## Band gaps in a set of crystals that contain strontium

The following table covers 12 crystals that contain strontium. Their band gaps are not measured values but results of revPBE calculations that I carried out with GPAW. All structures had first been relaxed using PBEsol. Unlike the other columns, the mean atomic mass was not calculated but derived from the formula of each crystal.

\begin{tabular}{lrr}
\hline
crystal & band gap (eV) & mean atomic mass (u) \\
\hline
BaSrZr2S6 (P-6m2) & 0.0 & 60 \\
BaSrCu4O4 (I-4m2) & 1.7 & 54 \\
SrZrO3 (P4mm) & 3.5 & 45 \\
Sr3ZrSn2O9 (Cmmm) & 2.8 & 49 \\
SrHf2PbO6 (I-42m) & 3.5 & 75 \\
Ba2SrCaZr4O12 (I4/mmm) & 3.3 & 48 \\
Sr2HfTiO6 (P4/mmm) & 2.6 & 50 \\
SrCaFe2O4 (P4/mmm) & 0.0 & 38 \\
Sr3ZrHf2O9 (Cmmm) & 3.7 & 57 \\
SrTi2PbO6 (I-42m) & 1.9 & 49 \\
BaSrIr2O6 (P4/mmm) & 0.0 & 71 \\
BaSrMn2O5 (Pmmm) & 0.0 & 46 \\
\hline
\end{tabular}

The mean band gap is 3.3 eV for the 3 crystals that contain hafnium and 1.5 eV for the others. Across this set, the band gap gives no reliable indication of the mean atomic mass.